Bond-order calculations in LAMMPS supplied the Debye temperature, Poisson's ratio, shear modulus and bulk modulus of the 10 crystals that contain cadmium in the following table.

| crystal | structure | elastic Debye temperature (K) | Poisson's ratio | shear modulus (GPa) | bulk modulus (GPa) |
|---|---|---|---|---|---|
| CdSe | zinc blende | 198.4 | 0.342 | 19 | 53 |
| CdTe | P3_121 | 152.5 | 0.333 | 13 | 35 |
| Zn4CdTe5 | R3m | 197.2 | 0.331 | 19 | 50 |
| Cd4TeSe3 | P-43m | 181.6 | 0.328 | 16 | 42 |
| ZnCdTe2 | R3m | 191.4 | 0.316 | 19 | 45 |
| CdTe | zinc blende | 168.7 | 0.313 | 16 | 37 |
| CdTe | wurtzite | 168.8 | 0.313 | 16 | 37 |
| Cd2TeSe | P-4m2 | 190.8 | 0.312 | 19 | 44 |
| Cd4Te3Se | P-43m | 181.8 | 0.309 | 18 | 40 |
| ZnCd4Te5 | Imm2 | 181.5 | 0.307 | 18 | 40 |

No crystal in the table exceeds CdSe in Debye temperature (198.4 K), and none falls below CdTe (P3_121) (152.5 K). Sorting the table by bulk modulus shows the Debye temperature increasing for the most part. Cd4TeSe3 and Cd4Te3Se do not fit the pattern. With 42 GPa, Cd4TeSe3 has a higher bulk modulus than Cd4Te3Se with 40 GPa, yet the Debye temperature of Cd4TeSe3 (181.6 K) is lower than that of Cd4Te3Se (181.8 K).